Lattice parameter a, formation energy and effective electron mass of crystals of space group P3_121 that contain oxygen

The table lists the lattice parameter a, formation energy and effective electron mass of 12 crystals of space group P3_121 that contain oxygen, all calculated with PBEsol in VASP.

```
crystal,a (Å),formation energy (eV/atom),electron mass (mₑ)
ZrO2,6.197,-3.1873,0.64
TiO2,5.712,-3.0384,1.15
SnO2,5.227,-1.3800,0.31
AlSbO4,5.192,-1.9311,0.47
InAsO4,5.073,-1.3730,0.37
Li2SiPbO4,5.060,-2.2376,0.93
AlAsO4,5.050,-2.0325,0.51
SrLi2SiO4,5.012,-2.7666,0.60
GeO2,4.988,-1.7045,0.40
GaPO4,4.924,-2.2088,0.50
AlNO4,4.413,-1.1174,0.55
B2O3,4.351,-2.4496,1.62
```

Crystals with a higher formation energy tend to have a smaller effective electron mass, though not in every case. Compare AlNO4 and AlSbO4. The formation energy of AlNO4 is higher (−1.1174 eV/atom against −1.9311 eV/atom), but its effective electron mass is larger (0.55 mₑ against 0.47 mₑ). The same thing happens with B2O3 and ZrO2. B2O3 has the higher formation energy of the two, −2.4496 eV/atom compared with −3.1873 eV/atom, and still its effective electron mass of 1.62 mₑ is larger than that of ZrO2, which is 0.64 mₑ. B2O3 has the largest effective electron mass in the table, 1.62 mₑ, while SnO2 has the smallest, 0.31 mₑ.